### Computed change in volume per atom and distance to the site's neighbours of point defects in crystals that contain oxygen

For 8 point defects in crystals that contain oxygen, change in volume per atom and distance to the site's neighbours were computed with PET-OMat-S, using UPET, and are collected below.

<table>
<tr><th>crystal</th><th>crystal structure</th><th>defect</th><th>change in volume (%)</th><th>mean distance to neighbours (Å)</th></tr>
<tr><td>Ta2O5</td><td>Cmmm</td><td>20% Cl</td><td>20.6</td><td>2.3966</td></tr>
<tr><td>TiVO4</td><td>Cmmm</td><td>6.25% Cl</td><td>6.8</td><td>2.4096</td></tr>
<tr><td>ZnSnO3</td><td>R3c</td><td>Bi-doped, cell of 40 atoms</td><td>2.1</td><td>2.2505</td></tr>
<tr><td>W3MoO12</td><td>P4</td><td>8.33% N</td><td>1.7</td><td>1.8787</td></tr>
<tr><td>MgSiO3</td><td>C2/c</td><td>Sb-doped, cell of 60 atoms</td><td>1.4</td><td>1.9310</td></tr>
<tr><td>LiMgVO4</td><td>Cmcm</td><td>Zn-doped, cell of 28 atoms</td><td>0.5</td><td>2.0090</td></tr>
<tr><td>BaMoO4</td><td>I4_1/a</td><td>W-doped, cell of 24 atoms</td><td>0.4</td><td>1.8219</td></tr>
<tr><td>Sr2TaAlO6</td><td>C2/m</td><td>Si-doped, cell of 40 atoms</td><td>-1.3</td><td>1.8450</td></tr>
</table>

Sorting by distance to the site's neighbours roughly sorts by change in volume per atom as well, with a larger distance to the site's neighbours usually meaning a larger change in volume per atom. An exception is Zn-doped LiMgVO4 against W3MoO12 with 8.33% N. Its distance to the site's neighbours is larger (2.0090 Å against 1.8787 Å), yet its change in volume per atom is smaller (0.5 % against 1.7 %). A pair worth recording: Ta2O5 with 20% Cl and TiVO4 with 6.25% Cl, nearly matched in distance to the site's neighbours (2.3966 Å, 2.4096 Å) but clearly apart in change in volume per atom (20.6 %, 6.8 %).